Calculated band gaps for crystals of space group R3m that contain sulfur

Here you will find calculated values of the band gaps for 10 crystals of space group R3m that contain sulfur. The calculations were done with LDA in GPAW 26.7.0. All crystal structures in this set come from an earlier relaxation with r2SCAN. The mean atomic mass depends only on the formula and is listed for reference, not as a calculated result.

```
crystal    band gap (eV)  mean atomic mass (u)
IrHS2                1.2                  64.3
ZnHgS2               0.2                  82.5
InCdSbS              0.0                  95.3
CaAlSbS              1.3                  55.2
Hg2TeS               0.0                 140.2
Sn4SeSO6             1.5                  56.8
CdPbTeS              0.1                 119.8
Mg3CdSeS3            2.1                  45.1
BeCd3SeS3            1.3                  65.2
CdHgS2               0.0                  94.3
```

Looking at the band gap and the mean atomic mass side by side, one tends to fall as the other rises. Not every pair follows the trend. CdPbTeS, whose band gap is larger than that of CdHgS2 (0.1 eV versus 0.0 eV), has a mean atomic mass of 119.8 u, which is higher than the 94.3 u found for CdHgS2. The 3 crystals that contain selenium have a mean band gap of 1.6 eV, and the others one of 0.4 eV. With LDA, calculated band gaps tend to be smaller than the measured values.